# Crystals that contain nickel compared by maximum atomic spin moments

GPAW calculations with PBE gave the maximum atomic spin moments of the 7 crystals that contain nickel in the table. Structures were relaxed beforehand with PBEsol. The mean atomic mass is taken from the formula, not computed.

```
crystal               mean atomic mass (u)  max. spin moment of an atom (μB)
Ni3Pd (Cu3Au type)                   70.62                              0.73
Al4Co3Ni (Im-3m)                     42.93                              0.23
TlNiAgF4 (I4mm)                      63.85                              1.71
NiCu (Pmmn)                          61.12                              0.27
MnCoNi2Pd2Pt2 (Pmmm)                104.28                              3.50
FeNiPt2 (Cmmm)                      126.17                              2.93
Mn2FeCoNi2Pt2 (P4mm)                 91.53                              3.29
```

MnCoNi2Pd2Pt2 has the largest maximum atomic spin moment in the table (3.50 μB), and Al4Co3Ni has the smallest maximum atomic spin moment (0.23 μB). On the whole, the maximum atomic spin moment is larger for crystals whose mean atomic mass is higher. The tendency fails for Ni3Pd compared with TlNiAgF4. Its mean atomic mass is higher (70.62 u against 63.85 u), but its maximum atomic spin moment is smaller (0.73 μB against 1.71 μB). Averaged over the 3 crystals that contain platinum, the maximum atomic spin moment is 3.24 μB, against 0.73 μB for the rest.